Density, lattice parameter a and band gap for a set of crystals of space group I-4m2

The values in the table come from r2SCAN+D4 calculations in the unnamed code and give the density, lattice parameter a and band gap of 12 crystals of space group I-4m2.

| crystal | density (g/cm³) | a (Å) | band gap (eV) |
|---|---|---|---|
| Mg2Cd3Te5 | 4.97 | 4.6000 | 1.9 |
| In3Sb2As | 5.63 | 4.5217 | 0.0 |
| Al2In3Sb5 | 5.16 | 4.5164 | 0.8 |
| Hg5TeSe4 | 7.92 | 4.4337 | 0.0 |
| Mg2Cd3Se5 | 4.72 | 4.2774 | 1.8 |
| In3AsP2 | 5.05 | 4.2121 | 0.7 |
| Al2In3As5 | 4.97 | 4.1788 | 0.9 |
| Mg2Cd3S5 | 3.78 | 4.0874 | 2.4 |
| Ga2AgAsSe2 | 5.56 | 3.9665 | 0.4 |
| Zn3Cd2SeS4 | 4.72 | 3.9416 | 1.8 |
| Mg2Zn3SeS4 | 3.55 | 3.9014 | 3.0 |
| Al2In3N5 | 5.89 | 3.3397 | 0.9 |

In the series Mg2Cd3S5 2.4 eV, Mg2Cd3Se5 1.8 eV, Mg2Cd3Te5 1.9 eV, in which a single element descends its group, the band gap changes direction along the way. On the whole, the band gap falls as the density rises, with some exceptions. Al2In3N5 and In3AsP2 go against this tendency: Al2In3N5 has the higher density (5.89 g/cm³ against 5.05 g/cm³), yet its band gap is larger (0.9 eV against 0.7 eV).

Whether every crystal in this list can be made remains open, since calculations like these do not address it. Some are known only on paper.